We ran HSE06 calculations in the unnamed plane-wave code on 6 crystals that contain tungsten, and what you see in the table are the resulting volume per atom, formation energy and effective electron mass.

```
crystal   structure  volume per atom (Å³)  formation energy (eV/atom)  electron mass (mₑ)
ZnWN2      P6_3/mmc                 9.761                     -0.3147               0.438
MgWS4          P2/c                20.433                     -0.6467               0.316
MgWN2      P6_3/mmc                 9.584                     -0.9517               0.418
MgMnW2O8         P2                11.262                     -2.3046               1.935
MgMnW2O8        P-1                11.264                     -2.3053               2.013
MgWO4          P2/c                10.928                     -2.4531               2.134
```

For volume per atom, the two ends are MgWS4 at 20.433 Å³ and MgWN2 at 9.584 Å³. Volume per atom and formation energy don't seem to be connected in any clear way for these crystals.